### Surface energy and mean nearest-neighbour distance of films with (001) faces that contain aluminium

The table lists the surface energy and mean nearest-neighbour distance of 14 films with (001) faces that contain aluminium, calculated with PET-OMat-S in UPET 0.3.1.

```
crystal,crystal structure,film,surface energy (J/m²),mean nearest-neighbour distance (Å)
Al2CoRu(001),P2_1,9.3 Å,2.047,2.4454
AlCo(001),P2_13,6.9 Å,1.951,2.3303
AlCoRu(001),Cmcm,10.6 Å,1.745,2.4554
LiAlO2(001),P4_12_12,7.9 Å,1.591,1.7667
Al2Cu2Pt(001),C2/m,8.9 Å,1.512,2.4939
AlGaO3(001),C2/m,11.1 Å,1.151,1.8026
MnAlGe(001),P4/nmm,17.5 Å,1.109,2.5680
Sc2AlN3(001),Cmcm,4.3 Å,0.983,2.0552
LaAl4Co(001),Pmma,6.9 Å,0.949,2.5711
AlAg(001),I4_1/amd,12.5 Å,0.925,2.8664
MnAl2ReSn2(001),P-4m2,6.1 Å,0.726,2.6871
MnAl2FeSn2(001),P-4m2,17.9 Å,0.708,2.5978
Al3Ag(001),C2/m,4.8 Å,0.704,2.6650
Li9Al4(001),P-1,15.4 Å,0.662,2.7006
```

The highest surface energy belongs to Al2CoRu(001) (2.047 J/m²), the lowest surface energy to Li9Al4(001) (0.662 J/m²). Crystals with a higher surface energy mostly have a smaller mean nearest-neighbour distance. The tendency fails for Al2CoRu(001) compared with LiAlO2(001): surface energy 2.047 J/m² against 1.591 J/m², yet mean nearest-neighbour distance 2.4454 Å against 1.7667 Å, so its mean nearest-neighbour distance is larger despite its higher surface energy. The same reversal holds for AlCoRu(001) relative to AlGaO3(001): a higher surface energy (1.745 J/m² against 1.151 J/m²) together with a larger mean nearest-neighbour distance (2.4554 Å against 1.8026 Å). The surface energy averages 1.673 J/m² among the 4 crystals that contain cobalt and 1.007 J/m² among the others.